The following table gives calculated values of maximum atomic spin moment and degree of spin polarisation near the Fermi level for 9 crystals of space group P-6m2. The calculations were carried out in VASP 6.6.1 at the LAK level. The structures used here were not relaxed in the present calculations but had previously been relaxed with PBE. The calculations leave open whether each crystal can be made in practice, and some of them exist only on paper.

| crystal | max. spin moment of an atom (μB) | degree of spin polarisation (%) |
|---|---|---|
| MnBC | 3.79 | 35.34 |
| FeNi2Pt | 3.06 | 73.18 |
| Co2NiRu | 2.05 | 45.40 |
| CoCu6Pt | 2.04 | 31.52 |
| Co2PdRuGe2 | 1.97 | 63.25 |
| NbCrN2 | 1.10 | 84.87 |
| ZrTiN2 | 0.54 | 27.58 |
| Al2CuHgO4 | 0.28 | 53.84 |
| Al2TlCuO4 | 0.20 | 65.44 |

Within the table, NbCrN2 has the highest degree of spin polarisation near the Fermi level, at 84.87 %, while ZrTiN2 has the lowest, at 27.58 %. In the present set, the maximum atomic spin moment varies without any clear dependence on the degree of spin polarisation near the Fermi level.